# Table of maximum zone-centre phonon frequency without LO shift and formation energy for crystals that contain selenium

Below are 12 crystals that contain selenium with their maximum zone-centre phonon frequency without LO shift and formation energy. I computed every value in UPET at the PET-MAD-S 1.6 level.

```
crystal             max. phonon at Γ, no LO shift (cm⁻¹)  formation energy (eV/atom)
Ge5Se4S (Immm)                                       197                     −0.1414
Zn6Te5Se (P-3m1)                                     158                     −0.2936
Sn3TeSe2 (Immm)                                      115                     −0.3585
CdPb2Te2Se (I4mm)                                    126                     −0.5195
AlGaSe2 (I4/mcm)                                     420                     −0.6740
Zn2HgSeS2 (Imm2)                                     297                     −0.7106
ZnCdSe2 (P-4m2)                                      198                     −0.8054
MgHgSe2 (R3m)                                        279                     −0.8532
Mg2Cd4Se3S3 (P3m1)                                   371                     −1.0366
Hf3SiSe8 (C2/m)                                      304                     −1.0606
MgZn4SeS4 (R3m)                                      392                     −1.1089
Sc4Cu4Se7S (Imm2)                                    336                     −1.1682
```

Most crystals with a higher formation energy come out with a lower maximum zone-centre phonon frequency without LO shift. This does not hold for AlGaSe2 and Hf3SiSe8: AlGaSe2 has the higher formation energy of the two, −0.6740 eV/atom against −1.0606 eV/atom, and still the higher maximum zone-centre phonon frequency without LO shift, 420 cm⁻¹ against 304 cm⁻¹.